Covered here: 7 crystals that contain niobium, each with its Young's modulus, bulk modulus and mean nearest-neighbour distance as calculated by SevenNet-0 in SevenNet.

\begin{tabular}{lrrrr}
\hline
crystal & structure & Young's modulus (GPa) & bulk modulus (GPa) & mean nearest-neighbour distance (Å) \\
\hline
TaNbC2 & Imma & 349 & 305.9 & 2.24 \\
TaNb2C3 & Cm & 241 & 305.2 & 2.23 \\
HfNbO4 & Pc & 194 & 181.4 & 2.09 \\
La3Y3Nb2O14 & Pm & 161 & 104.8 & 2.13 \\
NbW3 & P2/m & 116 & 279.7 & 2.74 \\
HfTi2NbO8 & C222 & 85 & 162.6 & 2.00 \\
Y4NbBi2SbSe14 & C2/m & 37 & 50.8 & 2.77 \\
\hline
\end{tabular}

At 2.77 Å, the mean nearest-neighbour distance of Y4NbBi2SbSe14 is the largest listed. HfTi2NbO8 sits at the other end with 2.00 Å. Between Young's modulus and mean nearest-neighbour distance, the table shows no evident link.